The following table contains the calculated formation energy, elastic constant C11, elastic constant C44 and maximum zone-centre phonon frequency without LO shift for 9 crystals that contain cadmium. All values were obtained with PET-OMAD-S in UPET 0.3.1.

| crystal | structure | formation energy (eV/atom) | C11 (GPa) | C44 (GPa) | max. phonon at Γ, no LO shift (cm⁻¹) |
|---|---|---|---|---|---|
| Cd2Si | antifluorite | 0.19 | 83.53 | 15 | 180 |
| CdIr4 | R-3m | 0.12 | 539.60 | 84 | 192 |
| CdAgSb | half-Heusler | 0.01 | 71.73 | 12 | 129 |
| CdAs2 | I4_122 | −0.04 | 46.79 | 30 | 247 |
| LiCd2Ge | F-43m | −0.06 | 48.17 | 8 | 234 |
| CdHg4Te4Se | R3m | −0.19 | 62.72 | 10 | 161 |
| Cd2PI | P3m1 | −0.24 | 71.35 | 6 | 317 |
| CdCu2SiSe4 | I-4 | −0.35 | 87.38 | 34 | 373 |
| Mg2CdPCl3 | P4/mmm | −1.16 | 102.52 | 31 | 335 |

Crystals with a higher elastic constant C11 generally had a higher elastic constant C44, although the trend was not strict. The trend was broken by Cd2PI and CdAs2: although the elastic constant C11 was higher for Cd2PI (71.35 GPa) than for CdAs2 (46.79 GPa), the elastic constant C44 of Cd2PI was lower, at 6 GPa against 30 GPa. The elastic constant C44 was highest for CdIr4 (84 GPa) and lowest for Cd2PI (6 GPa).

These results do not indicate whether every crystal can be made. Some of the structures exist only as theoretical proposals.